In this example, FLEUR and WC+SOC were used to calculate the band gaps for 6 crystals with the rock-salt structure, and the results are collected in the table below. These calculations start from structures that had already been relaxed with r2SCAN. Unlike the other columns, the mean atomic mass comes from the formula alone, not from the calculations.

<table>
<tr><th>crystal</th><th>band gap (eV)</th><th>mean atomic mass (u)</th></tr>
<tr><td>BaTe</td><td>1.29</td><td>132.5</td></tr>
<tr><td>BaSe</td><td>1.77</td><td>108.2</td></tr>
<tr><td>BaS</td><td>2.05</td><td>84.7</td></tr>
<tr><td>ZnSe</td><td>0.00</td><td>72.2</td></tr>
<tr><td>CdO</td><td>0.00</td><td>64.2</td></tr>
<tr><td>CaO</td><td>3.55</td><td>28.0</td></tr>
</table>

A clear trend appears in BaS 2.05 eV, BaSe 1.77 eV, BaTe 1.29 eV. Going down the group for the one element that changes, the band gap goes down at every step. Next, look at band gap against mean atomic mass. Here the values do not follow any clear pattern.